**Table of density, mean nearest-neighbour distance and formation energy for crystals of four elements**

For 12 crystals of four elements we calculated the density, mean nearest-neighbour distance and formation energy with PBEsol in VASP 6.6.1, and the results are gathered in the table below. Unlike the other columns, the mean atomic mass comes straight from the formula rather than from the calculations.

| crystal | structure | density (g/cm³) | mean nearest-neighbour distance (Å) | formation energy (eV/atom) | mean atomic mass (u) |
|---|---|---|---|---|---|
| Sr2NbRuO6 | P4/mcc | 6.23 | 2.10 | -2.544 | 47 |
| Ta2NbWO8 | Imm2 | 9.19 | 2.00 | -2.496 | 64 |
| Sr2TiN2F2 | I4/mmm | 4.70 | 2.20 | -2.278 | 41 |
| K8Si3SnO12 | Pm | 3.29 | 2.06 | -2.126 | 29 |
| YScGa2N4 | P4/mmm | 5.95 | 2.18 | -0.892 | 41 |
| Al6Ni3PtRu2 | P4/mmm | 8.00 | 2.52 | -0.728 | 61 |
| Zn4TeSeS2 | Amm2 | 5.00 | 2.39 | -0.627 | 67 |
| NiPdSiGe | P2_1 | 7.92 | 2.36 | -0.484 | 66 |
| Na2Sb2Te3Se | Pm | 5.30 | 2.99 | -0.479 | 94 |
| CoIrRuSi6 | P3m1 | 6.79 | 2.35 | -0.477 | 58 |
| MnNiRhGe | F-43m | 9.46 | 2.55 | -0.280 | 72 |
| Cu2AuPdSn4 | Pmm2 | 9.51 | 2.66 | -0.218 | 113 |

Crystals with a larger mean nearest-neighbour distance mostly have a higher formation energy as well, although the trend is not strict. One exception to this is Al6Ni3PtRu2, which has a larger mean nearest-neighbour distance than CoIrRuSi6 (2.52 Å against 2.35 Å), yet its formation energy of -0.728 eV/atom is lower than the -0.477 eV/atom of CoIrRuSi6. Sr2TiN2F2 and YScGa2N4 have nearly the same mean nearest-neighbour distance, 2.20 Å and 2.18 Å, yet their formation energy differs clearly, at -2.278 eV/atom and -0.892 eV/atom. Of all the crystals in the table, Na2Sb2Te3Se has the largest mean nearest-neighbour distance at 2.99 Å, while Ta2NbWO8 has the smallest at 2.00 Å.